Below are 14 crystals that contain nitrogen with their minimum optical phonon frequency, Debye temperature and effective electron mass, all computed with PBEsol using VASP.

```
crystal    structure  min. optical phonon at Γ (cm⁻¹)  elastic Debye temperature (K)  electron mass (mₑ)
YAlN2         P4/mmm                             -309                            760               0.096
YIn5N6         P-3m1                               62                            495               0.096
YGaIn2N4          Pm                               83                            376               0.119
InAlN2        Pmc2_1                               93                            540               0.174
HfGe5N8         R-3m                               81                            651               0.179
Ge5SnN8          I-4                              104                            548               0.181
Al2PN         Pmc2_1                              130                            648               0.243
Y3Sc2InN6       P2/m                               91                            627               0.245
YScInN3         I4mm                              108                            593               0.274
Sc3Al2N5        Immm                              133                            938               0.302
YAl2InN4        P2/m                              119                            678               0.306
Al2GaBN4        Pmm2                              171                            892               0.404
YScInN3         P3m1                              105                            580               0.464
Hf2CN4         P-3m1                              115                            294               1.077
```

A larger effective electron mass generally goes with a higher minimum optical phonon frequency here, though not in every case. Not every pair fits. Although the effective electron mass of YScInN3 (P3m1) is larger than that of Al2PN (0.464 mₑ, 0.243 mₑ), its minimum optical phonon frequency, 105 cm⁻¹, is lower than the 130 cm⁻¹ of Al2PN. The minimum optical phonon frequency ranges from -309 cm⁻¹ for YAlN2 to 171 cm⁻¹ for Al2GaBN4. A negative frequency in this table stands for an imaginary frequency, so the structure is not stable in this form.